Comparison of change in volume per atom and distance to the site's neighbours across sulfur-doped crystals

The following values of change in volume per atom and distance to the site's neighbours were computed for 18 sulfur-doped crystals. All calculations were performed with SevenNet-0 in SevenNet.

| crystal | crystal structure | defect | change in volume (%) | mean distance to neighbours (Å) |
|---|---|---|---|---|
| B6P | R-3m | S-doped, cell of 28 atoms | 0.50 | 1.87 |
| NiF2 | rutile | S-doped, −0.8% biaxial strain in the (001) plane, cell of 24 atoms | 1.16 | 2.15 |
| TiGa4O8 | C2/m | S-doped, cell of 26 atoms | 4.05 | 2.23 |
| ZnO | rock salt | S-doped, cell of 32 atoms | 3.13 | 2.32 |
| Ti6C5N | C2/m | S-doped, cell of 36 atoms | 2.36 | 2.34 |
| ScAl5N6 | R3 | S-doped, cell of 24 atoms | 5.44 | 2.35 |
| Al2PN | C222 | S-doped, +0.8% biaxial strain in the (110) plane, cell of 32 atoms | −0.25 | 2.36 |
| HfC | I4/mmm | S-doped, +0.5% biaxial strain in the (001) plane, cell of 32 atoms | 0.92 | 2.46 |
| AgI | I-4m2 | S-doped, +3% biaxial strain in the (001) plane, cell of 32 atoms | −1.62 | 2.46 |
| MgPt5P | P4/mmm | S-doped, cell of 28 atoms | 0.19 | 2.50 |
| Zr6CN3 | R3 | S-doped, cell of 30 atoms | 2.59 | 2.51 |
| ScInN2 | R-3m | S-doped, cell of 28 atoms | 4.67 | 2.54 |
| AlIn2P3 | P3m1 | S-doped, cell of 24 atoms | −0.38 | 2.55 |
| Sc2GaIn2N5 | Cm | S-doped, cell of 30 atoms | 6.00 | 2.55 |
| Y3SnC | Pm-3m | S-doped, cell of 35 atoms | 2.62 | 2.65 |
| PbF2 | fluorite | S-doped, cell of 24 atoms | 3.95 | 2.73 |
| Sn4As3P | Pm-3m | S-doped, cell of 32 atoms | −0.31 | 2.88 |
| Rb2Te | antifluorite | S-doped, cell of 24 atoms | −3.49 | 3.52 |

When the distance to the site's neighbours is compared with the change in volume per atom, no consistent pattern is found for these crystals. The distance to the site's neighbours ranges from 1.87 Å for S-doped B6P to 3.52 Å for S-doped Rb2Te.